Here are 17 point defects in crystals that contain nitrogen with their change in volume per atom and distance to the site's neighbours. The values come from r2SCAN calculations run in VASP 6.6.1.

| crystal | crystal structure | defect | change in volume (%) | mean distance to neighbours (Å) |
|---|---|---|---|---|
| SiGe2Sn3N8 | Pm | 12.5% S | 12.34 | 2.36 |
| YSc2In2N5 | R3m | 20% Si | 12.12 | 2.84 |
| ZrBN2Cl | I-4m2 | S-doped, cell of 25 atoms | 5.99 | 1.70 |
| TaNbN | Cm | 16.7% S | 4.97 | 2.34 |
| Al2InN3 | Cmc2_1 | Sn-doped, cell of 24 atoms | 4.53 | 2.08 |
| Ge3Sn3N8 | R-3m | In-doped, cell of 28 atoms | 3.25 | 2.10 |
| Ga2InN3 | P6_3mc | Sn-doped, cell of 36 atoms | 2.40 | 2.11 |
| ZrHf4N5 | I4/mmm | 12.5% Sn | 2.24 | 2.30 |
| TiMoN2 | P-6m2 | 12.5% Sn | 1.98 | 2.09 |
| YScIn2N4 | Cm | 12.5% Pb | 1.74 | 2.47 |
| Ga5In3N8 | P3m1 | Cd-doped, cell of 48 atoms | 1.51 | 2.23 |
| Ta3Nb5N8 | P3m1 | 12.5% C | 0.70 | 2.22 |
| HfTiCN | P4mm | 12.5% Zr | 0.35 | 2.26 |
| ZrTi3N4 | Cmmm | 6.25% O | 0.27 | 2.26 |
| Zr3HfCN3 | P3m1 | 16.7% O | 0.24 | 2.47 |
| TaW2MoN4 | Amm2 | 12.5% C | 0.21 | 2.20 |
| Zr3HfN4 | Pm-3m | O-doped, cell of 64 atoms | 0.06 | 2.38 |

SiGe2Sn3N8 with 12.5% S has the largest change in volume per atom in the table at 12.34 %, and O-doped Zr3HfN4 the smallest at 0.06 %. Sorting by change in volume per atom tells little about distance to the site's neighbours. The two look unrelated in this set. Look at SiGe2Sn3N8 with 12.5% S and YSc2In2N5 with 20% Si: change in volume per atom of 12.34 % and 12.12 %, nearly equal, distance to the site's neighbours of 2.36 Å and 2.84 Å, clearly not.